## Crystals of space group R3m that contain silicon: calculated density and volume per atom

This entry collects density and volume per atom for 18 crystals of space group R3m that contain silicon. The values come from PBEsol calculations carried out in VASP 6.6.1. No calculation is needed for the mean atomic mass, which is determined by the formula. Some of the crystals here exist only on paper, and calculations of this sort cannot show which of them can be made.

```
crystal       mean atomic mass (u)  density (g/cm³)  volume per atom (Å³)
Ti2Ni2SiGe                   52.31            6.083                14.278
SiGe3                        61.49            4.645                21.983
SiSn3                        96.05            5.146                30.993
BeSiAs2                      46.74            4.126                18.810
Si3Ge4C3                     41.08            4.315                15.809
Si4Ge4SnC                    53.36            4.371                20.272
Si6C                         25.79            2.499                17.139
Si5Sn3Pb6                   124.27            6.584                31.340
SiPb3                       162.42            7.627                35.361
WSiSn2O8                     48.11            3.000                26.629
ZrSi4Ge2C3                   38.49            4.546                14.059
SnSiO3                       38.96            6.497                 9.957
Si4Ge4PbC                    62.21            5.071                20.369
HfNbSiC                      77.87            8.912                14.509
Co2Ni2WSi7                   51.31            6.502                13.103
Co2Ni2PtSi10                 47.41            5.918                13.303
SiGe2Sn                      73.01            4.896                24.762
Si3Pb                        72.86            4.983                24.279
```

The volume per atom is largest for SiPb3, at 35.361 Å³, and smallest for SnSiO3, at 9.957 Å³. The mean atomic mass and the volume per atom tend to go up and down together across the table. Compare WSiSn2O8 and HfNbSiC: the volume per atom is larger for WSiSn2O8 (26.629 Å³ as opposed to 14.509 Å³), yet the mean atomic mass of WSiSn2O8 is lower, at 48.11 u against 77.87 u. Among the 4 crystals that contain lead, the volume per atom averages 27.837 Å³. Among the remaining crystals it averages 18.258 Å³. For SiGe3 21.983 Å³, SiSn3 30.993 Å³, SiPb3 35.361 Å³, which differ only in one element taken from successive rows of the same group, the volume per atom rises each time.